Listed here are 7 magnesium vacancies with their outward shift of the neighbours and maximum atomic spin moment. I obtained every value from r2SCAN+rVV10 calculations run in the unnamed plane-wave code.

| crystal | crystal structure | defect | mean outward shift of neighbours (Å) | max. spin moment of an atom (μB) |
|---|---|---|---|---|
| MgH2O2 | P-3m1 | Mg vacancy, cell of 44 atoms | 0.257 | 0.092 |
| Mg2SiO4 | spinel | Mg vacancy, cell of 55 atoms | 0.083 | 0.200 |
| MgO | rock salt | Mg vacancy, cell of 53 atoms | 0.104 | 0.201 |
| RbMgF3 | cubic perovskite | Mg vacancy, cell of 39 atoms | 0.118 | 0.217 |
| Mg6NiO8 | Fm-3m | Mg vacancy, cell of 29 atoms | 0.077 | 0.286 |
| Mg3BN3 | P4/mmm | Mg vacancy (4-fold site), cell of 55 atoms | 0.086 | 0.314 |
| Mg14Ge5O24 | Pbam | Mg vacancy (site 6 of 6), cell of 85 atoms | 0.133 | 0.568 |

At the top end of outward shift of the neighbours is the Mg vacancy in MgH2O2 with 0.257 Å. At the bottom end is the Mg vacancy in Mg6NiO8 with 0.077 Å. In this set, knowing the maximum atomic spin moment of a crystal tells little about its outward shift of the neighbours.